### Volume per atom, density and density of states at the Fermi level of crystals of space group P-62m

For 8 crystals of space group P-62m, volume per atom, density and density of states at the Fermi level as calculated with PBE using the unnamed code.

```
crystal	volume per atom (Å³)	density (g/cm³)	DOS at the Fermi level (states/eV per atom)
Ni6Sn2C	12.55	8.843	0.34
Mn3Cu3AsP2	13.26	6.848	0.64
Ti3Co3SiGe2	13.48	6.759	0.87
Ni6Sn2P	13.50	8.482	0.26
Ti3Ni3SiGe2	13.72	6.628	0.66
Ni6Sn2B	12.70	8.723	0.51
Mn3Ni3AsP2	12.06	7.308	0.79
Ti6Si2B	14.71	4.444	0.61
```

Where volume per atom is larger, density is mostly lower. Ni6Sn2P and Mn3Cu3AsP2 go against this. Ni6Sn2P has the larger volume per atom (13.50 Å³ against 13.26 Å³) but a higher density (8.482 g/cm³ against 6.848 g/cm³).

Although its volume per atom is larger, Ni6Sn2P has the higher density of the two. Its mean atomic mass, 69 u compared with 55 u for Mn3Cu3AsP2, more than makes up for the extra volume. Ni6Sn2B and Mn3Ni3AsP2 are a further exception: Ni6Sn2B has the larger volume per atom (12.70 Å³ against 12.06 Å³), yet its density is higher (8.723 g/cm³ against 7.308 g/cm³). Ni6Sn2B is denser than Mn3Ni3AsP2 despite its larger volume per atom, because its atoms are heavier on average: 67 u against 53 u.